Crystals that contain aluminium, calculated band gaps

We calculated band gaps for 15 crystals that contain aluminium with G0W0@PBE, using VASP 6.6.1. The table gives the results. Structural relaxation preceded these calculations and was done with PBEsol. The mean atomic mass is derived from the formula rather than computed. Not all of these crystals are necessarily possible to make. Calculations like these do not decide this, and some exist only on paper.

```
crystal	band gap (eV)	mean atomic mass (u)
ScAlO3 (R32)	6.989	23.99
ScAlGa2N4 (P-42m)	3.674	33.43
AlInO3 (R-3c)	3.652	37.96
Al5InN6 (P4/mmm)	3.520	27.81
Ga3AlN4 (Amm2)	3.369	36.52
AlP (wurtzite)	2.756	28.98
AlGaInN3 (P2_1)	2.638	42.26
Al2AsP (Pmc2_1)	2.396	39.96
Al2GaAsP2 (I-4m2)	2.125	43.43
Al2InAs2P (I-4m2)	1.935	58.27
ScAlInN3 (I4mm)	1.926	38.13
AlIn3P4 (P-43m)	1.849	61.92
AlIn3P4 (P3m1)	1.758	61.92
Al3InSb2As2 (P-4m2)	1.544	73.64
AlGaBAs3 (P3m1)	0.874	55.38
```

The band gap is largest for ScAlO3, at 6.989 eV, and smallest for AlGaBAs3, at 0.874 eV. Where the band gap is larger, the mean atomic mass is mostly lower. AlInO3 departs from this. Its band gap is larger than that of AlP (3.652 eV against 2.756 eV), yet its mean atomic mass is higher (37.96 u against 28.98 u). A further deviation concerns AlIn3P4 (P-43m) and AlGaBAs3. Although AlIn3P4 (P-43m) has the larger band gap (1.849 eV, compared with 0.874 eV for AlGaBAs3), its mean atomic mass is higher, at 61.92 u compared with 55.38 u for AlGaBAs3. The 3 crystals that contain scandium have a mean band gap of 4.196 eV, the others one of 2.368 eV. Al2InAs2P and ScAlInN3 have nearly the same band gap (1.935 eV and 1.926 eV) but clearly different mean atomic mass (58.27 u and 38.13 u).